For 7 crystals that contain tellurium, the table gives the minimum direct gaps as calculated with PW91 in FLEUR. All structures used here had first been relaxed with rev-vdW-DF2. The mean atomic mass requires no calculation of the crystal. It follows from the formula alone.

```
crystal            minimum direct gap (eV)  mean atomic mass (u)
Sc2Ge2Te5 (P-3m1)                     0.78                  97.0
WTeSe (P-6m2)                         0.64                 130.1
MoTeSe (P-6m2)                        0.58                 100.8
MoTe2 (P6_3/mmc)                      1.03                 117.0
SnBiSbTe4 (R3m)                       0.23                 137.1
WMoTe4 (Pmma)                         0.82                 131.7
WMoTe4 (P-6m2)                        0.92                 131.7
```

The mean atomic mass does not follow the minimum direct gap in any recognisable way within this table. The mean minimum direct gap is 0.84 eV for the 4 crystals that contain molybdenum and 0.55 eV for the others.